Crystals that contain hydrogen: minimum direct gap and density

Here you find 20 crystals that contain hydrogen with their minimum direct gap and density, all calculated with PBEsol using the unnamed plane-wave code.

| crystal | minimum direct gap (eV) | density (g/cm³) |
|---|---|---|
| RbKAl2H8 (Cmmm) | 2.33 | 2.180 |
| HC2N3 (Cmc2_1) | 4.71 | 3.245 |
| AlHO2 (Pa-3) | 5.42 | 3.682 |
| Ag2HIO (Pnma) | 1.39 | 5.875 |
| LiH (rock salt) | 2.73 | 0.837 |
| K2MgH4 (I4/mmm) | 3.72 | 1.655 |
| LiH2N (I-4) | 3.46 | 1.238 |
| Sr4AlGa3Si4H4 (P3m1) | 0.98 | 4.024 |
| KCuH2O2 (C2) | 2.42 | 2.711 |
| Ba2ZnH6 (I4/mmm) | 2.39 | 4.891 |
| KLaZnH6 (P3m1) | 1.50 | 4.263 |
| K2HF (P4/mmm) | 3.92 | 2.052 |
| LuHO2 (Pmn2_1) | 4.38 | 8.103 |
| Sr2CaGa3Si3H3 (R3) | 0.84 | 4.037 |
| Sr2ZnH6 (I4/mmm) | 2.50 | 4.058 |
| GaHO2 (Pmn2_1) | 3.39 | 5.439 |
| NaH2N (I-4) | 2.05 | 1.320 |
| RbGaSbH (P3m1) | 0.70 | 4.503 |
| BaCaH4 (Pmn2_1) | 2.88 | 3.470 |
| CdHClO (P6_3mc) | 2.44 | 4.629 |

Among these crystals, knowing the minimum direct gap tells me little about the density. A mean density of 5.073 g/cm³ holds for the 6 crystals that contain oxygen, and one of 2.984 g/cm³ for all others.